### Table of mean nearest-neighbour distance, minimum direct gap, ionisation energy and electron affinity for films with (100) faces that contain phosphorus

The table lists 9 films with (100) faces that contain phosphorus. For each, it gives the mean nearest-neighbour distance, minimum direct gap, ionisation energy and electron affinity. The values were calculated with PBEsol in the unnamed code.

<table>
<tr><th>crystal</th><th>crystal structure</th><th>film</th><th>mean nearest-neighbour distance (Å)</th><th>minimum direct gap (eV)</th><th>ionisation energy (eV)</th><th>electron affinity (eV)</th></tr>
<tr><td>Sr2ZnAsP(100)</td><td>Cmc2_1</td><td>6.3 Å</td><td>2.62</td><td>0.3</td><td>3.60</td><td>3.333</td></tr>
<tr><td>Li3PS4(100)</td><td>I-42m</td><td>11.1 Å</td><td>2.16</td><td>2.3</td><td>5.72</td><td>3.479</td></tr>
<tr><td>Cd2SiSnP4(100)</td><td>I-4</td><td>5.8 Å</td><td>2.35</td><td>1.1</td><td>4.88</td><td>3.889</td></tr>
<tr><td>In5Sb2P3(100)</td><td>I-4m2</td><td>8.7 Å</td><td>2.59</td><td>0.6</td><td>4.69</td><td>4.071</td></tr>
<tr><td>In3SbAsP(100)</td><td>Imm2</td><td>8.7 Å</td><td>2.61</td><td>0.6</td><td>4.70</td><td>4.077</td></tr>
<tr><td>In5Bi2P3(100)</td><td>I-4m2</td><td>8.8 Å</td><td>2.61</td><td>0.2</td><td>4.32</td><td>4.167</td></tr>
<tr><td>Al5As2P3(100)</td><td>Imm2</td><td>7.9 Å</td><td>2.36</td><td>1.3</td><td>5.62</td><td>4.382</td></tr>
<tr><td>Ga3As2P(100)</td><td>Imm2</td><td>5.9 Å</td><td>2.38</td><td>0.7</td><td>5.13</td><td>4.938</td></tr>
<tr><td>AlGa4As3P2(100)</td><td>I-4m2</td><td>5.9 Å</td><td>2.39</td><td>0.7</td><td>5.20</td><td>5.026</td></tr>
</table>

We saw a tendency in the table. Where the mean nearest-neighbour distance was larger, the minimum direct gap was mostly smaller. An exception appeared with Sr2ZnAsP(100). Its mean nearest-neighbour distance of 2.62 Å exceeded the 2.61 Å of In5Bi2P3(100). Its minimum direct gap of 0.3 eV was nonetheless larger than that of In5Bi2P3(100), which was 0.2 eV. Among the crystals that contain indium, 3 in all, the minimum direct gap averaged 0.5 eV. The remaining crystals averaged 1.1 eV. Of all the crystals, Li3PS4(100) reached the largest minimum direct gap: 2.3 eV. In5Bi2P3(100) had the smallest minimum direct gap: 0.2 eV.